**Calculated values of lattice parameter a, density and net spin moment per atom across crystals of space group P4_2/mnm**

Using PBEsol as implemented in the unnamed plane-wave code, we computed the lattice parameter a, density and net spin moment per atom of 10 crystals of space group P4_2/mnm. The table below summarizes these values. No calculation is needed for the mean atomic mass, which follows from the formula of each crystal.

```
crystal,mean atomic mass (u),a (Å),density (g/cm³),net moment per atom (μB)
MoO2,42.65,4.62,6.307,0.616
FeF2,31.28,4.64,4.386,0.000
Fe2SeO6,31.85,4.36,5.714,0.350
CoF2,32.31,4.65,4.720,0.000
Fe2TeO6,37.25,4.43,6.324,0.294
MnF2,30.98,4.85,4.003,0.000
V2WO6,42.41,4.63,6.880,0.393
VO2,27.65,4.54,4.777,0.329
CuF2,33.85,4.66,5.020,0.333
NiF2,32.23,4.63,4.920,0.000
```

The density and the net spin moment per atom largely move together, so a higher density mostly comes with a larger net spin moment per atom. An exception is Fe2TeO6: its density is higher than that of Fe2SeO6 (6.324 g/cm³ against 5.714 g/cm³), yet its net spin moment per atom is smaller (0.294 μB against 0.350 μB).